For each of 9 crystals that contain nitrogen the table gives density, formation energy and volume per atom from PET-MAD-S 1.6 calculations run in UPET.

```
crystal	density (g/cm³)	formation energy (eV/atom)	volume per atom (Å³)
Ta2MoN3 (P-6m2)	13.1	-1.013	10.5
ZrMo4N5 (Immm)	8.5	-0.571	10.6
Zr2TiN3 (P-3m1)	6.7	-1.941	11.3
Hf3Mo3C2N4 (P-3m1)	11.0	-0.609	11.4
Al3InN4 (P3m1)	4.5	-1.178	11.6
Ti3AlN4 (P-43m)	4.0	-1.533	11.7
TaN (wurtzite)	12.6	-0.927	12.9
Al4AsN3 (Cm)	3.6	-0.998	13.0
Hf4N3 (I4/mmm)	13.6	-1.694	13.2
```

- No consistent trend links volume per atom and formation energy in these data.
- The 3 crystals that contain molybdenum have a mean formation energy of -0.731 eV/atom, the others one of -1.379 eV/atom.
- The highest formation energy belongs to ZrMo4N5, at -0.571 eV/atom, and the lowest formation energy to Zr2TiN3, at -1.941 eV/atom.
- Zr2TiN3 and Hf3Mo3C2N4 have nearly the same volume per atom (11.3 Å³ and 11.4 Å³) but clearly different formation energies (-1.941 eV/atom and -0.609 eV/atom).